Below are the density of states near the Fermi level and work function of 8 films with (110) faces. All values come from calculations with PBE in CP2K.

```
crystal         crystal structure                     film  DOS within 0.2 eV of the Fermi level (states/eV per atom)  work function (eV)
Ir(110)                       fcc                    5.5 Å                                                       1.82                5.01
NbO(110)                        –   8 Å, Nb at the surface                                                       0.71                3.41
Co3Pd2Si5(110)                  –  10 Å, Pd at the surface                                                       0.66                5.04
Li3Hg(110)                  Fm-3m                    6.9 Å                                                       0.54                3.48
AlNi(110)               CsCl type                    6.1 Å                                                       0.56                4.86
Ta3Co2Mo(110)                Fmm2                    4.3 Å                                                       1.15                4.15
WMoSi4(110)                  C2/m                    6.0 Å                                                       0.62                5.07
GaCo(110)               CsCl type                    8.2 Å                                                       0.80                4.76
```

The density of states near the Fermi level gives no clear indication of the work function here. The largest work function in the table belongs to WMoSi4(110) (5.07 eV), the smallest to NbO(110) (3.41 eV).